Elastic constant C33 and formation energy computed for crystals that contain aluminium

Calculated values of elastic constant C33 and formation energy for 13 crystals that contain aluminium follow. Method: PET-OMat-S, program: UPET.

| crystal | structure | C33 (GPa) | formation energy (eV/atom) |
|---|---|---|---|
| V3Al3P8 | R3 | 60.63 | -0.13 |
| Al2InSb2N | I-4m2 | 70.98 | -0.05 |
| Al3Ga3Sb5P | P3m1 | 103.59 | -0.15 |
| MgAl2GeC | P3m1 | 109.23 | 0.13 |
| Al2CoCu3 | R-3m | 114.12 | 0.20 |
| Al4AsP3 | P6_3mc | 163.66 | -0.59 |
| AlIn6As2N5 | R3m | 163.89 | 0.06 |
| Al2GaSbN4 | P3m1 | 190.63 | -0.58 |
| Sc3Al3In5BN12 | P31m | 237.81 | -0.72 |
| AlFe2Co4Ge | P4/nmm | 248.18 | -0.27 |
| Al6AsN5 | P31m | 306.29 | -1.13 |
| Ti6CrAlC4 | P-6m2 | 332.56 | -0.65 |
| Al3Ga4N7 | R3m | 390.72 | -0.91 |

Where the formation energy is higher, the elastic constant C33 is usually lower. Counterexample: Al2CoCu3, formation energy 0.20 eV/atom, elastic constant C33 114.12 GPa, against V3Al3P8, formation energy -0.13 eV/atom, elastic constant C33 60.63 GPa. The formation energy is higher for Al2CoCu3, the elastic constant C33 higher.